# Band gap and ionisation energy for a set of films that contain chlorine

For 12 films that contain chlorine we computed the band gap and ionisation energy at the PBE+D3(BJ) level in CP2K 2026.2. The results are given in the following table. All calculations start from structures relaxed with PBEsol.

| crystal | crystal structure | film | band gap (eV) | ionisation energy (eV) |
|---|---|---|---|---|
| CuCl(11-20) | wurtzite | 7.5 Å | 1.4 | 5.28 |
| BaSrBiCl(110) | P4/mmm | 9.9 Å | 0.5 | 3.13 |
| Rb4HCl3(110) | P4/mmm | 16.1 Å | 3.1 | 3.93 |
| Sr4H7Cl(001) | – | 14 Å, Cl at the surface | 3.3 | 5.72 |
| Ba3BrCl5(10-10) | – | 14 Å, Br at the surface | 4.5 | 6.91 |
| K2MgCl4(100) | I4/mmm | 7.4 Å | 4.2 | 6.07 |
| Na3LiAgBr2Cl3(100) | Imm2 | 7.9 Å | 2.4 | 5.49 |
| Cd2AsCl(11-20) | R3m | 8.8 Å | 0.9 | 5.10 |
| Ba3Cl5F(10-10) | – | 14 Å, F at the surface | 4.9 | 6.85 |
| NaLiCl2(11-20) | R-3m | 7.5 Å | 4.8 | 6.60 |
| BaCl2(10-10) | – | 14 Å, Cl at the surface | 4.7 | 6.91 |
| Ba3ICl5(10-10) | – | 14 Å, I at the surface | 3.6 | 6.41 |

As a rule of thumb for this table, the higher the ionisation energy, the larger the band gap, although the trend is not strict. One exception is CuCl(11-20) compared with Rb4HCl3(110): CuCl(11-20) has the higher ionisation energy of the two (5.28 eV against 3.93 eV), yet its band gap is smaller (1.4 eV against 3.1 eV). Likewise, Ba3BrCl5(10-10) has a higher ionisation energy than NaLiCl2(11-20) (6.91 eV vs. 6.60 eV) but a band gap that is smaller (4.5 eV vs. 4.8 eV).